**Crystals of space group Pmmm that contain germanium: maximum zone-centre phonon frequency without LO shift, formation energy, minimum optical phonon frequency and mean nearest-neighbour distance**

UPET calculations with PET-OMat-S gave the maximum zone-centre phonon frequency without LO shift, formation energy, minimum optical phonon frequency and mean nearest-neighbour distance of the 10 crystals of space group Pmmm that contain germanium tabulated below.

<table>
<tr><th>crystal</th><th>max. phonon at Γ, no LO shift (cm⁻¹)</th><th>formation energy (eV/atom)</th><th>min. optical phonon at Γ (cm⁻¹)</th><th>mean nearest-neighbour distance (Å)</th></tr>
<tr><td>Ge2Sn2TeS3</td><td>216.9</td><td>-0.2215</td><td>-163</td><td>2.8455</td></tr>
<tr><td>Hf2SiGeTe8</td><td>255.8</td><td>-0.2149</td><td>-98</td><td>2.8143</td></tr>
<tr><td>W2SiGe</td><td>318.3</td><td>0.3542</td><td>-130</td><td>2.5871</td></tr>
<tr><td>ZrHfSiGe</td><td>329.6</td><td>-0.5167</td><td>86</td><td>2.7352</td></tr>
<tr><td>HfNbSiGe</td><td>332.7</td><td>-0.3355</td><td>-26</td><td>2.6574</td></tr>
<tr><td>HfTi3Si2Ge2</td><td>334.4</td><td>-0.4654</td><td>-72</td><td>2.6377</td></tr>
<tr><td>TiTaSiGe</td><td>354.1</td><td>-0.3231</td><td>-35</td><td>2.5988</td></tr>
<tr><td>Ti2SiGe</td><td>355.0</td><td>-0.4927</td><td>87</td><td>2.6338</td></tr>
<tr><td>Al3Co4Ge</td><td>369.2</td><td>-0.4768</td><td>117</td><td>2.4546</td></tr>
<tr><td>Ta4Si3Ge</td><td>379.8</td><td>-0.1661</td><td>-98</td><td>2.6030</td></tr>
</table>

As a rule, the minimum optical phonon frequency is lower where the formation energy is higher. Against this, Al3Co4Ge has a higher formation energy than ZrHfSiGe (-0.4768 eV/atom against -0.5167 eV/atom) but a higher minimum optical phonon frequency (117 cm⁻¹ against 86 cm⁻¹).

Another exception concerns Ta4Si3Ge, whose formation energy of -0.1661 eV/atom is higher than the -0.2215 eV/atom of Ge2Sn2TeS3, but whose minimum optical phonon frequency of -98 cm⁻¹ is higher than the -163 cm⁻¹ of Ge2Sn2TeS3. W2SiGe has the highest formation energy in the table (0.3542 eV/atom), ZrHfSiGe the lowest formation energy (-0.5167 eV/atom). A negative phonon frequency in the table represents an imaginary mode, so the structure is unstable in its present form. Not all of these crystals need be makeable. Calculations of this kind do not decide that, and some exist only on paper.